# Films that contain sulfur: calculated minimum direct gap and surface energy

For 13 films that contain sulfur, the minimum direct gap and surface energy were calculated with PBE, using GPAW. The results are given in the following table.

| crystal | crystal structure | film | minimum direct gap (eV) | surface energy (J/m²) |
|---|---|---|---|---|
| LiPS3(110) | C2/m | 16.9 Å | 2.03 | 0.036 |
| BiS2(001) | C2/m | 22.0 Å | 1.38 | 0.089 |
| Cd2TeS(11-20) | R3m | 6.7 Å | 1.48 | 0.231 |
| BiSI(010) | Pnma | 4.2 Å | 1.90 | 0.127 |
| ZnHgTeS(11-20) | R3m | 4.3 Å | 1.68 | 0.140 |
| ZnCdHg2S4(010) | Cm | 4.1 Å | 1.70 | 0.190 |
| InCuSeS(11-20) | P3m1 | 6.0 Å | 0.43 | 0.263 |
| CdPbSeS(11-20) | R3m | 6.2 Å | 2.07 | 0.226 |
| CuSbS2(010) | Pnma | 9.6 Å | 1.01 | 0.238 |
| ZnCd2S3(100) | I-4m2 | 4.1 Å | 2.15 | 0.289 |
| HfTiS4(010) | Pc | 11.9 Å | 0.47 | 0.347 |
| CdHgSeS(11-20) | P3m1 | 4.3 Å | 1.93 | 0.220 |
| Cd5Se2S3(010) | Cm | 4.3 Å | 2.00 | 0.249 |

Within this set of crystals, the surface energy and the minimum direct gap showed no clear connection. The minimum direct gap was largest for ZnCd2S3(100), at 2.15 eV, and smallest for InCuSeS(11-20), at 0.43 eV.